### Calculated elastic constant C11, Poisson's ratio and shear modulus of crystals that contain aluminium

For 14 crystals that contain aluminium, we calculated the elastic constant C11, Poisson's ratio and shear modulus with SevenNet-0, using SevenNet, and the results are collected in the table below.

```
crystal,C11 (GPa),Poisson's ratio,shear modulus (GPa)
AlAgRhRu (F-43m),175,0.464,12.3
AlIn3C2O2 (P3m1),151,0.430,17.3
MnAlSi (P4/nmm),160,0.419,22.7
YScAl2As4 (I4/mmm),170,0.352,27.2
MnAl3Ni4 (Im-3m),154,0.393,33.2
Al2Ni (antifluorite),189,0.348,42.8
TiAlCoIr (P4mm),251,0.388,51.4
AlCo2W (P4/mmm),239,0.395,51.5
Al2Fe5 (R-3m),222,0.334,52.7
AlRh (CsCl type),257,0.382,53.0
TaAlRu2 (P4/mmm),350,0.393,57.6
Al4AsP3 (R-3m),189,0.283,57.9
BaLaAlO4 (I4mm),199,0.293,58.0
AlFeCo2 (Heusler),229,0.351,61.3
```

The highest shear modulus in the table belongs to AlFeCo2 (61.3 GPa), and the lowest belongs to AlAgRhRu (12.3 GPa). In general, the shear modulus is lower where the Poisson's ratio is higher, although the trend is not strict. An exception is TaAlRu2: its Poisson's ratio is higher than that of Al2Ni (0.393 against 0.348), yet its shear modulus is higher (57.6 GPa against 42.8 GPa). YScAl2As4 and AlFeCo2 have nearly the same Poisson's ratio (0.352 and 0.351), but their shear modulus differs clearly, at 27.2 GPa and 61.3 GPa.